**Crystals that contain silicon and their densities of states near the Fermi level**

We use Quantum ESPRESSO with LDA to calculate the densities of states near the Fermi level of 12 crystals that contain silicon. The table shows the results. The calculations use crystal structures that we relax beforehand with r2SCAN. Unlike the other columns, the mean atomic mass is not a calculated result but follows from the formula.

```
crystal             DOS within 0.2 eV of the Fermi level (states/eV per atom)  mean atomic mass (u)
SiGe2Pb (P-4m2)                                                          0.10                    95
Si7Sn3 (I-4m2)                                                           0.14                    55
ZrTiSi4 (Amm2)                                                           0.24                    42
NiSi (Pnma)                                                              0.27                    43
HfPtSi2 (Pmn2_1)                                                         0.28                   107
TiTaSi2Ge2 (C2)                                                          0.31                    72
BaSi2 (CdI2 type)                                                        0.33                    64
Si7Pb3 (I-4m2)                                                           0.34                    82
CoPdSi2 (P2_1)                                                           0.43                    55
TiNbSi4 (Amm2)                                                           0.44                    42
HfNi2Si (Pmma)                                                           0.55                    81
Ti3TaSi2Ge2 (Pmmm)                                                       0.62                    66
```

Sorting the crystals by density of states near the Fermi level does not bring the mean atomic mass into any clear order.